## Computed maximum gap near the Fermi level and change in volume per atom for point defects in crystals that contain mercury

Using r2SCAN+D3(BJ)-ATM in the unnamed code, maximum gap near the Fermi level and change in volume per atom were calculated for 7 point defects in crystals that contain mercury, and the table gives the results.

| crystal | crystal structure | defect | max. gap near the Fermi level (eV) | change in volume (%) |
|---|---|---|---|---|
| Mg2ZnCd2HgTe6 | C2 | Bi-doped, cell of 36 atoms | 1.098 | 2.10 |
| ZnCdHgS3 | Cm | Cl-doped, cell of 36 atoms | 1.076 | 1.72 |
| Mg2Zn2Hg3Te7 | Cm | Ga-doped, cell of 28 atoms | 0.672 | 1.32 |
| HgO | Pnma | Au-doped, cell of 32 atoms | 0.525 | -1.24 |
| Ag2HgSiTe2Se2 | C2 | Li-doped, cell of 32 atoms | 0.524 | -0.62 |
| Ag2HgSiS4 | I-42m | Ga-doped, cell of 32 atoms | 0.362 | -0.66 |
| CuAgHgSiSe4 | I-4 | Cd-doped, cell of 32 atoms | 0.277 | -0.15 |

- At the top of the range, Bi-doped Mg2ZnCd2HgTe6 reaches a maximum gap near the Fermi level of 1.098 eV. At the bottom stands Cd-doped CuAgHgSiSe4 with 0.277 eV.
- As a rule, a larger change in volume per atom goes with a larger maximum gap near the Fermi level in this table.
- Compare Cd-doped CuAgHgSiSe4 with Au-doped HgO: Cd-doped CuAgHgSiSe4 has the larger change in volume per atom, -0.15 % against -1.24 %, and still its maximum gap near the Fermi level (0.277 eV) is smaller than that of Au-doped HgO (0.525 eV).